For this sheet I ran r2SCAN+D3(BJ) calculations in GPAW on 6 crystals that contain strontium. The table gives the resulting effective hole mass and density.

```
crystal           hole mass (mₑ)  density (g/cm³)
SrSe (rock salt)            0.47            4.561
Sr2SeS (P4/mmm)             0.50            4.130
SrS (rock salt)             0.57            3.658
SrGaSiH (P3m1)              0.81            4.186
SrCaO2 (P-6m2)              0.87            4.356
SrF2 (fluorite)             2.39            4.364
```

The density is highest for SrSe, with 4.561 g/cm³, and lowest for SrS, with 3.658 g/cm³. No clear tendency links the effective hole mass to the density among these crystals. For SrCaO2 the density is 4.356 g/cm³, for SrF2 it is 4.364 g/cm³, nearly the same value. The effective hole mass, in contrast, is 0.87 mₑ for SrCaO2 and 2.39 mₑ for SrF2.